### Maximum atomic spin moment and change in volume per atom, calculated for oxygen-doped crystals

We calculated maximum atomic spin moment and change in volume per atom for 12 oxygen-doped crystals with PBEsol, running VASP. The values follow.

| crystal | crystal structure | defect | max. spin moment of an atom (μB) | change in volume (%) |
|---|---|---|---|---|
| EuF2 | fluorite | O-doped, cell of 24 atoms | 6.609 | −1.4 |
| MnF2 | P4_2/mnm | O-doped, cell of 24 atoms | 4.512 | −2.5 |
| MnS | R-3m | O-doped, cell of 28 atoms | 4.049 | −2.8 |
| VF2 | P4_2/mnm | O-doped, +0.5% biaxial strain in the (001) plane, cell of 24 atoms | 2.681 | −1.2 |
| Ti2CrCN2 | P-3m1 | O-doped, cell of 24 atoms | 2.184 | −0.6 |
| MnB2 | P6/mmm | O-doped, cell of 24 atoms | 2.102 | 1.6 |
| K2BrCl | R-3m | O-doped, cell of 28 atoms | 0.731 | −2.2 |
| GeN2 | Pa-3 | O-doped, cell of 24 atoms | 0.480 | 0.9 |
| PbF2 | R-3m | O-doped, −3% biaxial strain in the (111) plane, cell of 24 atoms | 0.382 | −0.7 |
| Si3Ge3N8 | C2 | O-doped, cell of 28 atoms | 0.326 | 1.7 |
| Zn3MoN4 | Pmn2_1 | O-doped, cell of 32 atoms | 0.302 | 0.4 |
| Mg2SiGeN4 | Pc | O-doped, cell of 32 atoms | 0.257 | 1.2 |

The largest change in volume per atom is that of O-doped Si3Ge3N8, at 1.7 %, and the smallest is that of O-doped MnS, at −2.8 %. Crystals with a larger change in volume per atom mostly have a smaller maximum atomic spin moment. The tendency fails for O-doped MnB2 and O-doped PbF2: change in volume per atom 1.6 % against −0.7 %, maximum atomic spin moment 2.102 μB against 0.382 μB. The crystal with the larger change in volume per atom, O-doped MnB2, has the larger maximum atomic spin moment. For the 3 crystals that contain germanium, the change in volume per atom averages 1.3 %. The remaining crystals average −1.0 %.